### Mean nearest-neighbour distance and surface energy across films that contain silicon, as calculated

Each of the 17 films that contain silicon in this table has its mean nearest-neighbour distance and surface energy from a PET-OMat-S calculation run in UPET 0.3.1.

```
crystal,crystal structure,film,mean nearest-neighbour distance (Å),surface energy (J/m²)
SiS2(110),I-42d,13.4 Å,2.11,0.6
Si3C(11-20),P3m1,3.4 Å,1.91,0.6
NiRuSi4(101),P4/mmm,12.8 Å,2.33,1.0
CoSi2(110),P4/mmm,5.7 Å,2.31,1.1
PdPt5Si3(100),C2,6.1 Å,2.45,1.3
PdPtSi2(010),P2_1/m,7.2 Å,2.40,1.3
TiIrSi2(100),Pmn2_1,7.9 Å,2.46,1.3
NiPdSi2(010),P2_1/m,5.1 Å,2.30,1.4
WMo2Si6(001),C222,19.7 Å,2.53,1.6
PtIrSi2(010),Pmc2_1,6.0 Å,2.33,1.6
TiWSi4(110),F222,4.1 Å,2.51,1.8
Ta2NbSi6(001),C222,13.2 Å,2.57,2.0
RuSi(001),P2_13,7.1 Å,2.44,2.1
CrSi(001),P2_13,9.2 Å,2.35,2.2
TiSi(001),Pnma,9.8 Å,2.47,2.3
Si3N4(0001),P6_3/m,5.9 Å,1.67,2.6
SiC(11-20),NiAs type,4.3 Å,1.88,2.8
```

No other crystal in the table reaches the mean nearest-neighbour distance of Ta2NbSi6(001), 2.57 Å, and none falls below that of Si3N4(0001), 1.67 Å. There is no obvious trend linking surface energy to mean nearest-neighbour distance among these crystals.